This section reports calculated mean nearest-neighbour distance, maximum zone-centre phonon frequency without LO shift and minimum optical phonon frequency for 10 crystals of four elements. All values come from PET-OMat-S calculations carried out in UPET.

| crystal | mean nearest-neighbour distance (Å) | max. phonon at Γ, no LO shift (cm⁻¹) | min. optical phonon at Γ (cm⁻¹) |
|---|---|---|---|
| Ga2In3BN6 (Cm) | 1.89 | 957.2 | -427 |
| ZrCuWO6 (P4_2nm) | 1.98 | 798.0 | -162 |
| V3Ga2Co3N2 (P-4m2) | 2.07 | 641.4 | 26 |
| Gd2TiCoO6 (Fm-3m) | 2.08 | 700.1 | -276 |
| InCo3AgBi (P-6m2) | 2.61 | 211.0 | -40 |
| Ti2Cu5AgW2 (P4mm) | 2.61 | 275.3 | -68 |
| NiCuAgSn (Pmmm) | 2.69 | 191.3 | 49 |
| Mn2GaAg4Pb (R-3m) | 2.76 | 161.0 | 34 |
| TiMnTlPt (F-43m) | 2.80 | 150.3 | 99 |
| In4Te2SeS (Cm) | 2.84 | 274.6 | -31 |

Taken as a whole, the table suggests that a lower maximum zone-centre phonon frequency without LO shift usually accompanies a higher minimum optical phonon frequency. One departure from the trend involves V3Ga2Co3N2 and InCo3AgBi. The minimum optical phonon frequency is 26 cm⁻¹ for V3Ga2Co3N2 and -40 cm⁻¹ for InCo3AgBi, whereas the maximum zone-centre phonon frequency without LO shift is 641.4 cm⁻¹ and 211.0 cm⁻¹ respectively, so the maximum zone-centre phonon frequency without LO shift of V3Ga2Co3N2 is higher despite its higher minimum optical phonon frequency. Of the crystals listed, TiMnTlPt has the highest minimum optical phonon frequency, at 99 cm⁻¹, and Ga2In3BN6 the lowest minimum optical phonon frequency, at -427 cm⁻¹. A negative value in the table below should be read as an imaginary frequency, and it shows that the structure is not stable as it stands.